# Films with (110) faces: density of states near the Fermi level and surface energy

Below are density of states near the Fermi level and surface energy of 6 films with (110) faces, calculated with r2SCAN using VASP.

| crystal | crystal structure | film | DOS within 0.2 eV of the Fermi level (states/eV per atom) | surface energy (J/m²) |
|---|---|---|---|---|
| LiHg(110) | CsCl type | 11.5 Å | 0.37 | 0.579 |
| AuW(110) | CsCl type | 4.5 Å | 1.34 | 1.220 |
| Cr2In(110) | I4/mmm | 8.5 Å | 0.60 | 1.439 |
| Zr2Cu(110) | I4/mmm | 6.8 Å | 1.25 | 1.843 |
| Al2RhIr(110) | P4/mmm | 6.3 Å | 0.45 | 2.134 |
| NbMo(110) | CsCl type | 9.0 Å | 0.83 | 2.704 |

The surface energy is highest for NbMo(110) and lowest for LiHg(110), at 2.704 J/m² and 0.579 J/m² respectively. No clear trend links surface energy to density of states near the Fermi level in this set.